All 8 crystals with the spinel structure in the table were run through VASP with PBE to obtain their volume per atom and formation energy. With PBE, expect volumes a little above measurement and densities a little below.

| crystal | volume per atom (Å³) | formation energy (eV/atom) |
|---|---|---|
| ZnCo2Se4 | 18.9 | -0.379 |
| In2HgS4 | 24.1 | -0.451 |
| Ni2CuO4 | 9.9 | -0.791 |
| ZnRh2O4 | 11.4 | -0.945 |
| CaCr2S4 | 21.0 | -1.010 |
| LiTi2S4 | 18.7 | -1.362 |
| Y2CdS4 | 25.7 | -1.686 |
| Al2CoO4 | 9.7 | -2.381 |

Plotted against each other, formation energy and volume per atom scatter without a clear trend in this set. Averaged over the 3 crystals that contain oxygen, the volume per atom is 10.3 Å³. The remaining crystals average 21.7 Å³.